### The minimum optical phonon frequency, volume per atom and maximum zone-centre phonon frequency without LO shift of crystals that contain sulfur

For 12 crystals that contain sulfur, the minimum optical phonon frequency, volume per atom and maximum zone-centre phonon frequency without LO shift were calculated with PET-MAD-S 1.6, using UPET 0.3.1. The results are collected in the table that follows.

```
crystal     structure  min. optical phonon at Γ (cm⁻¹)  volume per atom (Å³)  max. phonon at Γ, no LO shift (cm⁻¹)
Hg5SeS4          Immm                             −146                  21.8                                   230
Pb5Te2S3         R-3m                               27                  29.9                                   231
LuAgSeS        I4_1md                               26                  22.2                                   265
HfPbSb2S2        P4mm                              −74                  24.6                                   279
GaCuSeS          Pmm2                               74                  20.2                                   317
Hf4Te3SeS4        R3m                               53                  27.0                                   320
ZnS          wurtzite                               69                  19.6                                   334
InAsS2          P-6m2                              −42                  22.4                                   334
Na2LiSb3S6       P2/m                             −238                  20.9                                   341
LaPb2PS6         C2/m                               14                  24.1                                   361
KNa2S3           Amm2                               58                  25.1                                   489
HgS2             Pa-3                               14                  22.5                                   491
```

In this table, the minimum optical phonon frequency and the volume per atom show no clear relation to each other. The spread in volume per atom is bounded by ZnS, at 19.6 Å³, and Pb5Te2S3, at 29.9 Å³. Separating out the 3 crystals that contain lead gives an average volume per atom of 26.2 Å³ for this group and 22.4 Å³ for all others. Negative numbers in this table of phonon frequencies represent imaginary frequencies. Their appearance tells us that the structure is not stable as it stands.